## Calculated maximum atomic spin moment and gap between filled and empty levels for point defects in crystals that contain bromine

For 11 point defects in crystals that contain bromine, the maximum atomic spin moment and gap between filled and empty levels were calculated with PBEsol, using Quantum ESPRESSO. The results are collected in the table that follows.

| crystal | crystal structure | defect | max. spin moment of an atom (μB) | gap between filled and empty levels (eV) |
|---|---|---|---|---|
| Cs2SnBr6 | Fm-3m | 4.17% Se | 0.45 | 0.000 |
| Na4BrCl3 | Pm-3m | Te-doped, cell of 32 atoms | 0.47 | 0.000 |
| LiCuBr2 | Pmn2_1 | 12.5% Cd | 0.24 | 0.000 |
| CsBr | CsCl type | Li interstitial, cell of 33 atoms | 0.08 | 0.000 |
| KBr | CsCl type | Te-doped, cell of 32 atoms | 0.56 | 0.000 |
| Pb2BrClF2 | P4mm | F vacancy, cell of 23 atoms | 0.04 | 0.033 |
| K2BrCl | R-3m | Br vacancy, cell of 27 atoms | 0.02 | 0.103 |
| Rb2IBrO6 | R3m | 16.7% N | 0.59 | 0.172 |
| Ca2BrN | R-3m | Ca vacancy, +2.25% biaxial strain in the (0001) plane, cell of 27 atoms | 0.47 | 0.268 |
| SrBrF | P4/nmm | S-doped, cell of 24 atoms | 0.70 | 0.454 |
| CsBrF4 | Immm | F vacancy (site 1 of 3), cell of 23 atoms | 0.34 | 0.951 |

No consistent connection between gap between filled and empty levels and maximum atomic spin moment can be read from these values.